# Maximum gap near the Fermi level, change in volume per atom and distance to the site's neighbours, computed for point defects in crystals that contain aluminium

Here are 11 point defects in crystals that contain aluminium, and for each one we've got the maximum gap near the Fermi level, change in volume per atom and distance to the site's neighbours, computed with r2SCAN using VASP 6.6.1.

| crystal | crystal structure | defect | max. gap near the Fermi level (eV) | change in volume (%) | mean distance to neighbours (Å) |
|---|---|---|---|---|---|
| MnAl2O4 | spinel | Fe-doped, cell of 56 atoms | 1.92 | −0.3 | 1.981 |
| Al5InSb6 | Pm | Sn-doped, cell of 24 atoms | 1.12 | 0.1 | 2.668 |
| ScAl2InN4 | I-4 | Ge-doped, cell of 32 atoms | 2.83 | −1.1 | 1.990 |
| AlGa4AsP4 | R3m | Pb-doped, cell of 30 atoms | 0.87 | 3.0 | 2.672 |
| YAl3O6 | R3 | 8.33% Ge | 3.23 | 2.4 | 2.068 |
| AlCuO2 | P6_3/mmc | 25% Pb | 0.66 | 12.7 | 2.313 |
| Al6SbAs4P | C222 | 12.5% Te | 1.33 | 1.8 | 2.702 |
| LiZrAlPd | F-43m | Y-doped, cell of 32 atoms | 0.88 | 1.7 | 2.816 |
| AlN | zinc blende | P-doped, cell of 54 atoms | 2.82 | 2.9 | 2.166 |
| Al7GaSb4As4 | Cm | 12.5% Sn | 0.54 | 0.0 | 2.627 |
| AlIn2Sb3 | I-4m2 | S-doped, cell of 30 atoms | 0.46 | −0.6 | 2.688 |

Of all the crystals listed, AlCuO2 with 25% Pb comes out with the largest change in volume per atom, 12.7 %, while Ge-doped ScAl2InN4 has the smallest, −1.1 %. If you try to line up distance to the site's neighbours against change in volume per atom here, no pattern really shows up.